Data set on point defects in crystals that contain oxygen: maximum gap near the Fermi level and maximum atomic spin moment

For 11 point defects in crystals that contain oxygen, the maximum gap near the Fermi level and maximum atomic spin moment were computed with HSEsol using VASP, and the results are collected in the following table. Prior to these calculations, the structures had been relaxed using r2SCAN.

```
crystal    crystal structure                                              defect  max. gap near the Fermi level (eV)  max. spin moment of an atom (μB)
SrWO4                 I4_1/a                          Ta-doped, cell of 24 atoms                                 4.9                             0.336
LuYTa2O8                  P2                          Hf-doped, cell of 24 atoms                                 4.8                             0.297
K3NbO8                 I-42m          K vacancy (12-fold site), cell of 23 atoms                                 3.7                             0.128
Ta2O5                   Pbam                          Zr-doped, cell of 28 atoms                                 3.7                             0.379
Sr2ZrSnO6               I4/m                                             16.7% N                                 3.4                             0.596
GeSn3O8                 Cmmm                           V-doped, cell of 24 atoms                                 3.0                             1.003
Zr2HfTiO8              I-42m                           H-doped, cell of 24 atoms                                 2.6                             0.861
MnAgPO4                  P-1                          Si-doped, cell of 28 atoms                                 2.1                             4.535
SrCaTi2O6              I-42m                        Ti vacancy, cell of 39 atoms                                 1.8                             0.438
Ti2GaCuO6                 R3                          Mn-doped, cell of 40 atoms                                 1.7                             4.521
MnWO4                   P2/c  O vacancy (next to 1 Mn and 2 W), cell of 23 atoms                                 1.6                             4.550
```

The smallest maximum atomic spin moment was calculated for the K vacancy in K3NbO8, 0.128 μB, whereas the O vacancy in MnWO4 reaches the largest maximum atomic spin moment in the set, 4.550 μB. The maximum gaps near the Fermi level roughly run against the maximum atomic spin moments, with the smaller maximum gaps near the Fermi level found mostly among the crystals of larger maximum atomic spin moment. This does not hold for V-doped GeSn3O8 compared with the Ti vacancy in SrCaTi2O6. With a larger maximum atomic spin moment, 1.003 μB versus 0.438 μB, V-doped GeSn3O8 nonetheless has a larger maximum gap near the Fermi level, 3.0 eV versus 1.8 eV.